For 7 crystals that contain oxygen I computed the volume per atom, density and band gap with LDA in VASP. The table gives the results.

| crystal | volume per atom (Å³) | density (g/cm³) | band gap (eV) |
|---|---|---|---|
| TiSnO4 (Cmmm) | 11.030 | 5.79 | 1.7 |
| SnSiO4 (P-42_1m) | 9.696 | 6.02 | 2.2 |
| HfTiO4 (P2/c) | 12.292 | 6.54 | 2.8 |
| Si3SnO8 (P3m1) | 19.238 | 2.38 | 3.2 |
| Ba2ZrSnO6 (P4/mmm) | 14.077 | 6.85 | 3.5 |
| LuY2ScTa4O16 (C2) | 11.399 | 8.36 | 3.8 |
| LaYTa2O8 (P2) | 12.534 | 7.92 | 3.9 |

At the top of the range in density is LuY2ScTa4O16 with 8.36 g/cm³, at the bottom Si3SnO8 with 2.38 g/cm³. The density and the band gap tend to go together: a higher density mostly comes with a larger band gap. This does not hold for SnSiO4 and Si3SnO8. With 6.02 g/cm³ against 2.38 g/cm³, SnSiO4 has the higher density, yet its band gap is smaller: 2.2 eV against 3.2 eV. The band gaps here come from LDA, which usually gives values smaller than measured ones. LDA usually gives volumes slightly smaller than measured ones, and so densities that are slightly too high.